Data: volume per atom, maximum zone-centre phonon frequency without LO shift and minimum optical phonon frequency of 6 crystals of space group Fd-3m, each value calculated in Quantum ESPRESSO with LDA.

```
crystal  volume per atom (Å³)  max. phonon at Γ, no LO shift (cm⁻¹)  min. optical phonon at Γ (cm⁻¹)
CO2                    10.309                                  1397                          -409.73
CdAg                   17.393                                   151                           110.62
NaAu3S2                19.232                                   334                           -37.34
GeO2                   20.491                                  1111                          -152.60
K3NaS2                 27.836                                   215                          -112.81
SnO2                   28.219                                   977                          -126.01
```

- The volume per atom ranges from 10.309 Å³ for CO2 to 28.219 Å³ for SnO2.
- No clear connection between the volume per atom and the maximum zone-centre phonon frequency without LO shift can be seen here.
- Compare K3NaS2 and SnO2: volume per atom 27.836 Å³ and 28.219 Å³, maximum zone-centre phonon frequency without LO shift 215 cm⁻¹ and 977 cm⁻¹. The first pair is close, the second is not.

Convention: a minus sign on a phonon frequency marks it as imaginary. Any such value means that the structure, as given, is not stable.